# Crystals of space group Fm-3m that contain boron compared by lattice parameter a and density

The table lists the lattice parameter a and density of 6 crystals of space group Fm-3m that contain boron, calculated with SevenNet-0 in SevenNet.

```
crystal    a (Å)  density (g/cm³)
GdB12       7.52            4.489
ThB12       7.61            5.455
Ti2Co21B6  10.47            8.100
Ta2Co21B6  10.50            9.550
Hf2Co21B6  10.56            9.352
Zr2Co21B6  10.58            8.319
```

In general, the lattice parameter a increases with the density, though not in every case. The trend does not always hold. Ta2Co21B6 has a higher density than Zr2Co21B6 (9.550 g/cm³ against 8.319 g/cm³), yet its lattice parameter a is smaller: 10.50 Å compared with 10.58 Å.